The following table holds the surface energy and mean nearest-neighbour distance of 12 films with (110) faces. All values come from calculations with SevenNet-0+D3(BJ) in SevenNet.

| crystal | crystal structure | film | surface energy (J/m²) | mean nearest-neighbour distance (Å) |
|---|---|---|---|---|
| Al2O3(110) | C2/m | 5.7 Å | 1.8 | 1.79 |
| SiO2(110) | rutile | 8.8 Å | 1.7 | 1.74 |
| MgSe(110) | zinc blende | 12.6 Å | 0.7 | 2.53 |
| CsF(110) | rock salt | 10.5 Å | 0.4 | 2.92 |
| ZnO(110) | zinc blende | 9.7 Å | 1.2 | 1.95 |
| YScN2(110) | P4/mmm | 9.4 Å | 1.4 | 2.24 |
| Ba3ZnN2O(110) | P4/mmm | 14.4 Å | 0.4 | 2.28 |
| GaCuTe2(110) | I-42d | 8.5 Å | 0.5 | 2.55 |
| TiO2(110) | P4_2/mnm | 9.7 Å | 1.1 | 1.90 |
| GaCuSe2(110) | I-42d | 5.9 Å | 0.6 | 2.37 |
| LaOF(110) | half-Heusler | 8.2 Å | 0.9 | 2.34 |
| SrO(110) | rock salt | 9.0 Å | 1.4 | 2.47 |

The mean nearest-neighbour distance is largest for CsF(110), at 2.92 Å, and smallest for SiO2(110), at 1.74 Å. Sorting by mean nearest-neighbour distance, we find that the surface energy mostly falls as the mean nearest-neighbour distance rises. MgSe(110) departs from this tendency. Its mean nearest-neighbour distance is larger than that of Ba3ZnN2O(110) (2.53 Å against 2.28 Å), but its surface energy is higher (0.7 J/m² against 0.4 J/m²). The mean nearest-neighbour distance barely separates YScN2(110) (2.24 Å) from Ba3ZnN2O(110) (2.28 Å), while the surface energy does: 1.4 J/m² against 0.4 J/m².